Here are 11 crystals of space group Amm2. Their densities were calculated with LDA in CP2K. Only the mean atomic mass is not a calculated value. It follows from the formula.

| crystal | density (g/cm³) | mean atomic mass (u) |
|---|---|---|
| AlBN2 | 2.7 | 16.45 |
| Al3InN4 | 4.6 | 31.47 |
| TiNiSi4 | 4.7 | 36.48 |
| Al3InP4 | 3.1 | 39.96 |
| Rb2CaSnBrCl5 | 3.1 | 58.69 |
| Al3InAs4 | 4.4 | 61.93 |
| SiGe7 | 4.9 | 67.06 |
| Al2Ga2Sb3P | 4.7 | 73.71 |
| Al3InSb4 | 4.8 | 85.35 |
| In8As5P3 | 5.4 | 86.63 |
| Al2In2BiAs3 | 5.5 | 89.67 |

The density and the mean atomic mass tend to move together: higher density, higher mean atomic mass. Al3InN4 and Rb2CaSnBrCl5 go against this: Al3InN4 has the higher density (4.6 g/cm³ vs 3.1 g/cm³), yet its mean atomic mass is lower (31.47 u vs 58.69 u). The reason Rb2CaSnBrCl5 comes out less dense than Al3InN4, despite heavier atoms, is its volume per atom of 31.4 Å³ against 11.4 Å³. Since density is mass per atom divided by volume per atom, the extra room outweighs the extra mass. A further case is TiNiSi4, whose density of 4.7 g/cm³ is higher than the 4.4 g/cm³ of Al3InAs4, even though its mean atomic mass of 36.48 u is lower than the 61.93 u of Al3InAs4. Although the atoms of Al3InAs4 are heavier, each takes up 23.5 Å³ compared with 12.8 Å³ in TiNiSi4. Density is mean atomic mass divided by volume per atom, so Al3InAs4 ends up the less dense of the two.